### Crystals that contain oxygen: static permittivity and refractive index

We start from a table of 11 crystals that contain oxygen. For each one it gives the static permittivity and refractive index, as calculated with PBE in VASP 6.6.1.

| crystal | static relative permittivity | long-wavelength refractive index |
|---|---|---|
| LiNbWO6 (R3) | 43.99 | 2.38 |
| La2AlBiO6 (R-3) | 36.88 | 2.30 |
| YCuO2 (P6_3/mmc) | 11.34 | 2.21 |
| HfGeO4 (Pnc2) | 23.15 | 2.18 |
| Ba4SnPbO8 (P2/m) | 19.94 | 2.16 |
| LaLuO3 (P3m1) | 23.58 | 2.12 |
| NaYO2 (R-3m) | 15.42 | 1.89 |
| Si2N2O (Imm2) | 6.26 | 1.83 |
| BeO (wurtzite) | 7.33 | 1.76 |
| LiAlO2 (R-3m) | 12.40 | 1.74 |
| MgO (P6_3/mmc) | 7.43 | 1.73 |

The highest refractive index in the table is that of LiNbWO6, at 2.38. At the other end stands MgO, with 1.73. On the whole, a higher refractive index goes with a higher static permittivity in this table. Check YCuO2 and LaLuO3 for yourself. YCuO2 has the higher refractive index (2.21, against 2.12 for LaLuO3), yet its static permittivity (11.34) is lower than that of LaLuO3 (23.58).